The table lists the density, volume per atom and formation energy of 9 crystals of space group Pmma, calculated with PBE in VASP 6.6.1. No calculation enters the mean atomic mass, which the formula alone fixes.

```
crystal    mean atomic mass (u)  density (g/cm³)  volume per atom (Å³)  formation energy (eV/atom)
SiGe                      50.36            3.812                21.935                       0.018
LaLuAl2O6                 46.38            7.231                10.652                      -3.287
ZrTaCu2                   99.82           10.127                16.366                       0.051
RbCaIBr2                  82.45            3.342                40.968                      -1.904
Hf3Ti2Ta3                146.76           12.514                19.474                       0.127
KCaIBr2                   73.18            2.988                40.663                      -1.863
TaNbCN                    74.97           11.364                10.954                      -0.848
InAu3O2                  122.95           10.146                20.123                      -0.122
CsCaIBr2                  91.94            3.665                41.651                      -1.956
```

Of all entries, CsCaIBr2 reaches the largest volume per atom (41.651 Å³) and LaLuAl2O6 the smallest (10.652 Å³). As the volume per atom increases, the density mostly decreases.

Hf3Ti2Ta3 and LaLuAl2O6 run against this tendency: Hf3Ti2Ta3 has the larger volume per atom (19.474 Å³ against 10.652 Å³), yet its density is higher, 12.514 g/cm³ against 7.231 g/cm³. Hf3Ti2Ta3 takes up more volume per atom than LaLuAl2O6 yet has the higher density. The explanation is its mean atomic mass of 146.76 u, against 46.38 u. Density is mean atomic mass divided by volume per atom, so heavier atoms can outweigh a larger volume. Replacing one element by the next heavier one in its group raises the volume per atom each time: KCaIBr2 40.663 Å³, RbCaIBr2 40.968 Å³, CsCaIBr2 41.651 Å³.